Computed minimum direct gaps of crystals of two elements

I calculated the minimum direct gaps of 14 crystals of two elements with G0W0@PBE in VASP, and the results are in the table below. The structures used here come from an earlier relaxation with PBE, not with the method used for these values. Unlike the other columns, the mean atomic mass was not calculated but taken from the formula.

| crystal | minimum direct gap (eV) | mean atomic mass (u) |
|---|---|---|
| TiGe (zinc blende) | 0.49 | 60.25 |
| GeS (R3m) | 0.59 | 52.34 |
| WN2 (Fd-3m) | 0.84 | 70.62 |
| SiGe (Pmna) | 1.01 | 50.36 |
| Si5Ge (Pmma) | 1.16 | 35.51 |
| Si3Ge (P3m1) | 1.21 | 39.22 |
| CuBr (zinc blende) | 1.24 | 71.72 |
| Mg3P2 (Pn-3m) | 1.83 | 26.97 |
| TeO3 (R-3c) | 2.47 | 43.90 |
| BeTe (zinc blende) | 4.68 | 68.31 |
| HfO2 (P4_2/mnm) | 5.49 | 70.16 |
| Li2S (antifluorite) | 6.01 | 15.31 |
| HfO2 (P4_2/nmc) | 6.21 | 70.16 |
| LiBr (rock salt) | 7.13 | 43.42 |

Comparing the mean atomic mass with the minimum direct gap, there is no clear relation between them for this set of crystals.